Minimum direct gap and effective electron mass: crystals that contain boron

We calculated the minimum direct gap and effective electron mass of 8 crystals that contain boron with GLLB-SC, using GPAW. The table collects the results. Before these calculations, the structures had been relaxed with rev-vdW-DF2.

| crystal | structure | minimum direct gap (eV) | electron mass (mₑ) |
|---|---|---|---|
| AlB2N3 | Cmcm | 4.781 | 0.550 |
| GaBS2 | P-6m2 | 3.554 | 0.562 |
| InB2N3 | Fmm2 | 4.684 | 0.657 |
| BN | Fmm2 | 7.234 | 0.518 |
| BAs | P3m1 | 1.151 | 0.352 |
| B6SbN5 | R32 | 1.933 | 0.895 |
| GaB3P2N2 | P3m1 | 0.327 | 0.052 |
| GaB2PN2 | Cm | 2.128 | 0.753 |

The effective electron mass ranges from 0.052 mₑ for GaB3P2N2 up to 0.895 mₑ for B6SbN5. Sorting by effective electron mass does not bring the minimum direct gap into any clear order.